# Calculated values of net spin moments per atom across crystals that contain chromium

Below we give the net spin moments per atom for 11 crystals that contain chromium, as calculated with revPBE in Quantum ESPRESSO 7.5. The crystal structures come from a prior relaxation with PBE. We obtain the mean atomic mass from the chemical formula, not from the calculations.

| crystal | net moment per atom (μB) | mean atomic mass (u) |
|---|---|---|
| NaCrSe2 (R-3m) | 0.750 | 58 |
| CrAlNi6 (P4/mmm) | 0.168 | 54 |
| ZrCrN2 (P-6m2) | 0.741 | 43 |
| NbCrC2 (R-3m) | 0.430 | 42 |
| ZnCr2O4 (I4_1/amd) | 0.000 | 33 |
| Cr2CuO4 (I4_1/amd) | 0.000 | 33 |
| Cr2NiO4 (Imma) | 0.009 | 32 |
| CrFe3O6 (R3) | 0.200 | 32 |
| Mn3CrO6 (R3) | 0.300 | 31 |
| MgCr4O8 (F-43m) | 0.769 | 28 |
| MgCr2O4 (I4_1/amd) | 0.000 | 27 |

For the 7 entries that contain oxygen, the average net spin moment per atom comes to 0.183 μB, while the remaining entries average 0.522 μB. We find no clear trend linking the mean atomic mass to the net spin moment per atom across these crystals.